The Poisson's ratio and elastic constant C11 of crystals that contain titanium

The table below lists the Poisson's ratio and elastic constant C11 of 10 crystals that contain titanium. All values were calculated with PET-MAD-S 1.6 in UPET.

```
crystal,structure,Poisson's ratio,C11 (GPa)
Ti4AlSiN2,P-6m2,0.2009,272
Ti4CN2,I-4m2,0.2169,418
TiAl2Pt,P3m1,0.3097,179
Ti3Cu2W,P4/mmm,0.3748,165
SrTiO3,cubic perovskite,0.2317,331
TiNbAl5W,P4/mmm,0.3234,153
TiTaRu2,Heusler,0.2851,271
HfTiVN3,P3m1,0.2528,416
TiNbC2,P4/mmm,0.2064,481
TiP,rock salt,0.2514,315
```

In this table, a higher Poisson's ratio mostly goes along with a lower elastic constant C11. One exception is HfTiVN3 compared with Ti4AlSiN2: its Poisson's ratio is higher, 0.2528 against 0.2009, but its elastic constant C11 of 416 GPa is higher than the 272 GPa of Ti4AlSiN2.

Taken together, the 3 crystals in the table that contain nitrogen have a mean Poisson's ratio of 0.2235. For the other crystals, the mean is 0.2832. The Poisson's ratio ranges from 0.2009 for Ti4AlSiN2 to 0.3748 for Ti3Cu2W.